For 18 point defects in crystals that contain germanium, the table gives the maximum shift of a host atom and outward shift of the neighbours as calculated with GFN1-xTB in tblite.

| crystal | crystal structure | defect | max. shift of a host atom (Å) | mean outward shift of neighbours (Å) |
|---|---|---|---|---|
| GeSn | P3m1 | Sn vacancy (next to 4 Ge), cell of 31 atoms | 2.475 | −0.77 |
| Si10GeSn | Cm | Si vacancy (site 7 of 10), cell of 23 atoms | 2.542 | −0.61 |
| Si2GeC | P3m1 | C vacancy, +2% biaxial strain in the (0001) plane, cell of 35 atoms | 1.341 | −0.27 |
| Si3Ge5Sn2 | Imm2 | Si vacancy (site 1 of 2), cell of 29 atoms | 0.386 | −0.27 |
| Si3GeSnC3 | P3m1 | C vacancy (site 1 of 3), cell of 31 atoms | 1.237 | −0.25 |
| Si3Ge2Sn | Imm2 | Si-on-Sn antisite, cell of 30 atoms | 0.193 | −0.19 |
| Si5Ge7Sn2 | Imm2 | Si-on-Sn antisite, cell of 28 atoms | 0.204 | −0.18 |
| SiGe2 | I-4m2 | Si vacancy, cell of 29 atoms | 0.159 | −0.12 |
| SiGe5 | R3 | Ge vacancy (site 5 of 6), cell of 23 atoms | 0.193 | −0.11 |
| Ge | diamond | Ge vacancy, cell of 31 atoms | 0.069 | −0.07 |
| Si3Ge | R3m | Si-on-Ge antisite, cell of 28 atoms | 0.056 | −0.06 |
| SiGe | Pmma | Si-on-Ge antisite, −1.2% biaxial strain in the (100) plane, cell of 32 atoms | 0.047 | −0.04 |
| SiGe4C | P3m1 | Si-on-Ge antisite (site 3 of 4), cell of 24 atoms | 0.035 | −0.03 |
| SiGe7 | Amm2 | Ge-on-Si antisite, cell of 32 atoms | 0.028 | 0.03 |
| Si3Ge3Sn2 | Pm | Ge-on-Si antisite (next to 1 Ge and 3 Sn), cell of 32 atoms | 0.080 | 0.03 |
| Si2Ge | C2/m | Ge-on-Si antisite (next to 2 Ge and 2 Si), −3% biaxial strain in the (001) plane, cell of 36 atoms | 0.049 | 0.04 |
| Si2Ge3Sn | I-4m2 | Sn-on-Ge antisite (next to 2 Si and 2 Sn), cell of 30 atoms | 0.167 | 0.16 |
| Si3Ge3SnC | R3m | Si-on-C antisite, cell of 32 atoms | 0.377 | 0.21 |

Where the maximum shift of a host atom is larger, the outward shift of the neighbours is mostly smaller. Compared with the Ge vacancy in Ge, the Si-on-C antisite in Si3Ge3SnC has the larger maximum shift of a host atom (0.377 Å against 0.069 Å), yet its outward shift of the neighbours is larger, at 0.21 Å against −0.07 Å. The Sn-on-Ge antisite in Si2Ge3Sn is a further exception: its maximum shift of a host atom is larger than that of the Si-on-Ge antisite in SiGe (0.167 Å vs. 0.047 Å), yet its outward shift of the neighbours is larger than that of the Si-on-Ge antisite in SiGe (0.16 Å vs. −0.04 Å). The maximum shift of a host atom is largest for the Si vacancy in Si10GeSn (2.542 Å) and smallest for the Ge-on-Si antisite in SiGe7 (0.028 Å).